The table holds calculated net spin moments per atom. It covers 6 crystals that contain carbon. The calculations used r2SCAN in VASP 6.6.1. Structures: relaxed first with LDA, a separate method. Unlike the other columns, the mean atomic mass follows from the formula.

| crystal | net moment per atom (μB) | mean atomic mass (u) |
|---|---|---|
| TaNbCr2CN3 (P4mm) | 0.63 | 53.98 |
| Nb2Cr2SiC3 (P3m1) | 0.47 | 44.24 |
| MnAuC2O6 (R-3) | 0.40 | 37.19 |
| AuRuC2O6 (R-3) | 0.10 | 41.81 |
| EuSiCO (P3m1) | 1.53 | 52.01 |
| Fe3C (Pnma) | 1.53 | 44.89 |

Nb2Cr2SiC3 and Fe3C have nearly the same mean atomic mass: 44.24 u and 44.89 u. Their net spin moment per atom differs clearly: 0.47 μB and 1.53 μB. As a rule, the net spin moment per atom is larger where the mean atomic mass is higher. The rule is not strict. Not every pair fits. For TaNbCr2CN3 the mean atomic mass is 53.98 u and the net spin moment per atom is 0.63 μB. For Fe3C they are 44.89 u and 1.53 μB. The net spin moment per atom of TaNbCr2CN3 is smaller, although its mean atomic mass is higher. The calculations describe each crystal but not its preparation. Some of these crystals are purely theoretical.